**Calculated shear modulus, transverse speed of sound and effective electron mass for crystals that contain tellurium**

The table below lists the shear modulus, transverse speed of sound and effective electron mass of 11 crystals that contain tellurium, which I calculated with LDA in GPAW 26.7.0.

| crystal | structure | shear modulus (GPa) | transverse speed of sound (km/s) | electron mass (mₑ) |
|---|---|---|---|---|
| Y2Ni2SiTe | R3m | 54.05 | 2.9 | 0.52 |
| Li2AlGaTe4 | I-4 | 13.28 | 1.7 | 0.46 |
| K2TeCl6 | Fm-3m | 10.14 | 1.8 | 0.43 |
| Tl2TeCl6 | Fm-3m | 10.90 | 1.4 | 0.42 |
| LiYTe2 | R-3m | 23.70 | 2.1 | 0.35 |
| Mg4TeSe3 | P-43m | 14.60 | 2.0 | 0.21 |
| PbTe | rock salt | 29.89 | 1.9 | 0.12 |
| ZnTe | wurtzite | 26.22 | 2.1 | 0.09 |
| ZnTe | zinc blende | 26.85 | 2.1 | 0.09 |
| Zn2TeSe | P3m1 | 27.85 | 2.2 | 0.09 |
| CdTe | wurtzite | 15.66 | 1.6 | 0.06 |

I get the highest shear modulus for Y2Ni2SiTe, at 54.05 GPa, and the lowest shear modulus for K2TeCl6, at 10.14 GPa. On the whole, the shear modulus is higher where the transverse speed of sound is higher. An exception is LiYTe2: its transverse speed of sound is higher than that of PbTe (2.1 km/s against 1.9 km/s), yet its shear modulus is lower (23.70 GPa against 29.89 GPa).